**Mean nearest-neighbour distance, density, formation energy and density of states near the Fermi level of crystals of two elements**

Below are 13 crystals of two elements. For each, mean nearest-neighbour distance, density, formation energy and density of states near the Fermi level were computed with PBE in VASP 6.6.1.

```
crystal  structure  mean nearest-neighbour distance (Å)  density (g/cm³)  formation energy (eV/atom)  DOS within 0.2 eV of the Fermi level (states/eV per atom)
AlAg      I4_1/amd                                 2.86            6.591                     -0.0208                                                      0.353
AlSi3        P-6m2                                 2.73            3.095                      0.3804                                                      0.387
VSi2        I4/mmm                                 2.57            4.619                     -0.4165                                                      0.412
Li3Mg5        P3m1                                 3.09            1.355                     -0.0218                                                      0.418
NiTe2    CdI2 type                                 2.60            7.475                     -0.2226                                                      0.570
ZrSb2         Fddd                                 3.10            7.880                     -0.4177                                                      0.670
Mo2C         P-31m                                 2.11            8.987                     -0.1679                                                      0.680
PdF2      I4_1/amd                                 2.11            5.102                     -1.0205                                                      0.707
HfCo     CsCl type                                 2.74           12.476                     -0.4010                                                      0.757
MoSi          Cmmm                                 2.53            7.112                     -0.0389                                                      0.758
Ni3Sb         Pmmn                                 2.59            9.528                     -0.1520                                                      0.775
IrRu3        P-6m2                                 2.66           14.751                     -0.0285                                                      0.799
Ta2Ag       I4/mcm                                 2.68           14.226                      0.5002                                                      0.801
```

Sort the rows by density, and the density of states near the Fermi level mostly rises along with it. AlAg and Li3Mg5 go against this. AlAg has the higher density (6.591 g/cm³ against 1.355 g/cm³) but the lower density of states near the Fermi level (0.353 states/eV per atom against 0.418 states/eV per atom). Compare also NiTe2 and PdF2. NiTe2 has the higher density: 7.475 g/cm³, while PdF2 has 5.102 g/cm³. Its density of states near the Fermi level is nevertheless lower: 0.570 states/eV per atom, while PdF2 has 0.707 states/eV per atom. No crystal in the table exceeds Ta2Ag in density of states near the Fermi level, at 0.801 states/eV per atom. None falls below AlAg, at 0.353 states/eV per atom.